The numbers below are calculated, not measured: maximum zone-centre phonon frequency without LO shift, density and elastic constant C13 for 7 crystals that contain palladium, obtained with PET-OMat-S in UPET 0.3.1.

```
crystal,"max. phonon at Γ, no LO shift (cm⁻¹)",density (g/cm³),C13 (GPa)
MnFe4Ni3Pd2 (P4mm),266.36,8.975,149
MnFeNi9Pd (P4mm),280.45,9.026,145
Ni4Pd3SiGe4 (I4mm),316.91,8.569,115
Pd3Ge2 (P-6m2),266.45,9.104,104
Ag5Pd3 (I4/mmm),182.29,10.627,104
LaCoPdSi2 (I-4m2),340.52,6.896,89
Ag2AuPd (P-6m2),178.54,12.565,82
```

If you sort by density, Ag2AuPd comes out on top with 12.565 g/cm³ and LaCoPdSi2 at the bottom with 6.896 g/cm³. Looking down the columns, crystals with a higher density usually show a lower maximum zone-centre phonon frequency without LO shift. For MnFeNi9Pd and MnFe4Ni3Pd2, the density is 9.026 g/cm³ and 8.975 g/cm³, and the maximum zone-centre phonon frequency without LO shift is 280.45 cm⁻¹ and 266.36 cm⁻¹. Here the crystal with the higher density has the higher maximum zone-centre phonon frequency without LO shift, against the tendency.